Listed here are minimum direct gap, electron affinity, ionisation energy and surface energy for 6 films that contain tin. They were obtained from calculations with Quantum ESPRESSO 7.5 at the PBEsol level.

| crystal | crystal structure | film | minimum direct gap (eV) | electron affinity (eV) | ionisation energy (eV) | surface energy (J/m²) |
|---|---|---|---|---|---|---|
| Mg2ZnSnO4(110) | I4mm | 4.3 Å | 2.082 | 2.76 | 4.830 | 0.5 |
| Sc2Ni2SnTe(11-20) | R3m | 4.3 Å | 0.266 | 3.59 | 3.825 | 1.4 |
| BaSnO2(010) | P2_1/c | 16.4 Å | 1.722 | 1.74 | 3.460 | 0.3 |
| SnF2(001) | P2_12_12_1 | 12.4 Å | 3.794 | 2.23 | 5.618 | 0.1 |
| Mg2Sn(110) | antifluorite | 9.5 Å | 0.283 | 3.49 | 3.768 | 0.7 |
| Cs2SnBrCl5(100) | I4mm | 14.8 Å | 2.309 | 4.70 | 7.004 | 0.1 |

In general, the surface energy is lower where the minimum direct gap is larger. The relation is a tendency, not a rule. Mg2ZnSnO4(110) and BaSnO2(010) do not follow this tendency. Mg2ZnSnO4(110) has the larger minimum direct gap (2.082 eV against 1.722 eV), but its surface energy (0.5 J/m²) is higher than that of BaSnO2(010) (0.3 J/m²).